Maximum zone-centre phonon frequency without LO shift, mean nearest-neighbour distance and lattice parameter c for a set of crystals with the hcp structure

Calculations with r2SCAN, carried out in VASP, provide the maximum zone-centre phonon frequency without LO shift, mean nearest-neighbour distance and lattice parameter c of the 8 crystals with the hcp structure listed in the table below.

```json
[
  {"crystal": "Cu", "max. phonon at Γ, no LO shift (cm⁻¹)": 254.7, "mean nearest-neighbour distance (Å)": 2.532, "c (Å)": 4.1334},
  {"crystal": "W", "max. phonon at Γ, no LO shift (cm⁻¹)": 216.5, "mean nearest-neighbour distance (Å)": 2.759, "c (Å)": 4.9682},
  {"crystal": "Sr", "max. phonon at Γ, no LO shift (cm⁻¹)": 92.2, "mean nearest-neighbour distance (Å)": 4.287, "c (Å)": 7.1682},
  {"crystal": "Lu", "max. phonon at Γ, no LO shift (cm⁻¹)": 130.2, "mean nearest-neighbour distance (Å)": 3.402, "c (Å)": 5.4695},
  {"crystal": "Y", "max. phonon at Γ, no LO shift (cm⁻¹)": 159.3, "mean nearest-neighbour distance (Å)": 3.554, "c (Å)": 5.6953},
  {"crystal": "Mn", "max. phonon at Γ, no LO shift (cm⁻¹)": 124.8, "mean nearest-neighbour distance (Å)": 2.449, "c (Å)": 3.9945},
  {"crystal": "Co", "max. phonon at Γ, no LO shift (cm⁻¹)": 119.7, "mean nearest-neighbour distance (Å)": 2.461, "c (Å)": 4.0156},
  {"crystal": "Tl", "max. phonon at Γ, no LO shift (cm⁻¹)": 82.6, "mean nearest-neighbour distance (Å)": 3.447, "c (Å)": 5.5411}
]
```

Sorting the table by mean nearest-neighbour distance or by lattice parameter c yields an identical order of the crystals. The largest lattice parameter c in the table belongs to Sr, at 7.1682 Å, while the smallest is that of Mn, at 3.9945 Å.